The table covers 11 crystals of space group Amm2. Its columns give the formation energy, minimum optical phonon frequency, volume per atom and maximum zone-centre phonon frequency without LO shift, computed with SevenNet-l3i5 in SevenNet.

```
crystal      formation energy (eV/atom)  min. optical phonon at Γ (cm⁻¹)  volume per atom (Å³)  max. phonon at Γ, no LO shift (cm⁻¹)
KCuH2O2                          -0.699                          -503.20                 12.44                                3797.1
Nb6PbS16                         -0.642                           -91.26                 23.23                                 442.1
Zr2HfPb3O9                       -2.475                           -64.39                 15.01                                 718.9
BaTiSe3                          -1.455                            30.86                 26.62                                 239.9
Fe6Co2NiPt3                      -0.192                            34.33                 12.70                                 274.7
Ga4Sb3As                         -0.170                            43.81                 27.88                                 195.6
Zr3GeO8                          -2.781                            48.76                 11.60                                 779.3
TiIrSi4                          -0.438                            62.59                 14.12                                 400.0
Ga4AsP3                          -0.398                            71.61                 21.43                                 340.1
Ni3Ir2RuSi3                      -0.576                            85.57                 12.42                                 416.3
ZrTaSi4                          -0.536                           102.94                 15.82                                 385.3
```

Crystals with a higher maximum zone-centre phonon frequency without LO shift tend to have a smaller volume per atom. The rule is not strict. Nb6PbS16 is an exception. Its maximum zone-centre phonon frequency without LO shift is higher than that of Fe6Co2NiPt3 (442.1 cm⁻¹ against 274.7 cm⁻¹). Yet its volume per atom is larger: 23.23 Å³ against 12.70 Å³. The largest volume per atom belongs to Ga4Sb3As, with 27.88 Å³. The smallest volume per atom belongs to Zr3GeO8, with 11.60 Å³. Split the table in two. The 3 crystals that contain oxygen have a mean volume per atom of 13.02 Å³. The others have a mean of 19.28 Å³. A word on the signs. The table lists imaginary frequencies as negative numbers. Any such value shows that this form of the structure is not stable.